# Computed electron affinity and ionisation energy of films with (110) faces that contain tin

This table records the calculated electron affinity and ionisation energy for 16 films with (110) faces that contain tin. All calculations were done with HSE06@PBE in GPAW. The geometries came from an earlier relaxation with PBE.

```
crystal          crystal structure              film  electron affinity (eV)  ionisation energy (eV)
SnPbO2(110)                   Imma             3.9 Å                    3.28                   5.503
SnS2(110)                    I-42d             8.7 Å                    4.74                   7.356
MgSnP2(110)                  I-42d             6.3 Å                    4.52                   5.815
SnSe2(110)                   I-42d            13.4 Å                    4.73                   6.793
GeSnO4(110)                 I4_1md             7.0 Å                    6.14                   9.263
SiGe2Sn(110)                 I-42d   8.3 Å, H-capped                    3.31                   4.888
SiSn(110)              zinc blende  10.7 Å, H-capped                    3.30                   4.853
SnPbTe2(110)                P4/mmm            19.4 Å                    3.42                   4.401
MgSnAs2(110)                 I-42d             4.3 Å                    3.95                   5.824
HfSnO4(110)                   C2/m            11.3 Å                    4.54                   8.634
PtSnSe4(110)                  Imma            10.9 Å                    5.12                   6.034
SnSeS(110)                    Imma            13.5 Å                    5.21                   6.420
Cs2SnI4Br2(110)               Imm2             6.9 Å                    4.77                   6.457
CsKSnCl6(110)                F-43m             3.7 Å                    3.81                   8.117
SnSiO4(110)               I4_1/amd            11.6 Å                    5.86                   9.257
SnPb2S3(110)                I4/mmm            11.9 Å                    3.05                   4.696
```

The electron affinity and the ionisation energy mostly rose together: crystals with a larger electron affinity generally showed a higher ionisation energy. Against this tendency, PtSnSe4(110) had a larger electron affinity than CsKSnCl6(110) (5.12 eV against 3.81 eV) but an ionisation energy that was lower (6.034 eV against 8.117 eV). A further deviation appeared when SnSeS(110) was compared with HfSnO4(110). The ionisation energy of SnSeS(110) came out lower (6.420 eV against 8.634 eV), although SnSeS(110) had the larger electron affinity (5.21 eV against 4.54 eV). For MgSnP2(110) and HfSnO4(110), the electron affinity was almost the same (4.52 eV and 4.54 eV), while the ionisation energy was clearly different (5.815 eV and 8.634 eV). GeSnO4(110) gave the highest ionisation energy of all the crystals listed (9.263 eV), and SnPbTe2(110) gave the lowest ionisation energy (4.401 eV). We compared the 4 crystals that contain oxygen with the rest: their mean ionisation energy was 8.164 eV, compared with 5.971 eV for the others.